### Table: isotopically pure lattice thermal conductivity at 300 K, density and lattice parameter a of crystals of space group P-43m that contain selenium

I've put the isotopically pure lattice thermal conductivity at 300 K, density and lattice parameter a of 8 crystals of space group P-43m that contain selenium into the table below. The figures come from PET-OMAD-S calculations run in UPET 0.3.1. The mean atomic masses come straight from the chemical formulae rather than from the calculations.

```
crystal	mean atomic mass (u)	lattice thermal conductivity at 300 K, single isotopes (W/(m K))	density (g/cm³)	a (Å)
ZnBe3Se4	51	33	4.7	5.261
MgBe3Se4	46	32	4.0	5.342
Zn3BeSe4	65	17	5.2	5.509
Zn4Se3S	66	16	5.1	5.565
Mg3BeSe4	50	16	3.5	5.732
Zn4Se3O	64	10	5.5	5.361
Cd4Se3S	90	8	5.5	6.019
VCu3Se4	70	7	5.5	5.512
```

In most cases a higher isotopically pure lattice thermal conductivity at 300 K goes with a smaller lattice parameter a, although there are exceptions. There are exceptions, such as Mg3BeSe4 compared with VCu3Se4. The isotopically pure lattice thermal conductivity at 300 K is higher for Mg3BeSe4, at 16 W/(m K) rather than 7 W/(m K), and yet the lattice parameter a is larger, at 5.732 Å rather than 5.512 Å.

Split the table into the 4 crystals that contain zinc and the rest, and the mean lattice parameter a is 5.424 Å in the first group and 5.651 Å in the second. The lattice parameter a ranges from 5.261 Å for ZnBe3Se4 up to 6.019 Å for Cd4Se3S.